### Films that contain copper: work function and density of states near the Fermi level

In this example, 9 films that contain copper are compared. Their work function and density of states near the Fermi level were calculated with PBEsol, using SIESTA. The structures were not relaxed in these calculations. They had already been relaxed with r2SCAN.

```
crystal,crystal structure,film,work function (eV),DOS within 0.2 eV of the Fermi level (states/eV per atom)
CoCuSn4(101),P4/mmm,7.2 Å,4.23,0.58
AlCu3Pt4(100),I4/mmm,9.9 Å,4.97,0.37
Cu2Pt(010),P2_1/m,6.7 Å,4.62,0.48
Al3Cu(111),Cu3Au type,9.0 Å,3.91,0.38
Cu3Pt(311),Cu3Au type,6.6 Å,4.72,0.38
TiCu2AgW(110),I4mm,7.7 Å,3.85,0.95
Cu5Pt(001),P2/m,18.7 Å,4.98,0.35
CuAgSn(001),I4/mmm,12.6 Å,4.29,0.32
Al2Cu(111),antifluorite,6.6 Å,4.14,0.54
```

The density of states near the Fermi level ranges from 0.32 states/eV per atom for CuAgSn(001) to 0.95 states/eV per atom for TiCu2AgW(110). In general, the work function tends to be smaller where the density of states near the Fermi level is higher. This is a tendency, not a strict rule. The trend does not hold everywhere. Compared with Al3Cu(111), CoCuSn4(101) has a higher density of states near the Fermi level (0.58 states/eV per atom against 0.38 states/eV per atom), but its work function is larger (4.23 eV against 3.91 eV).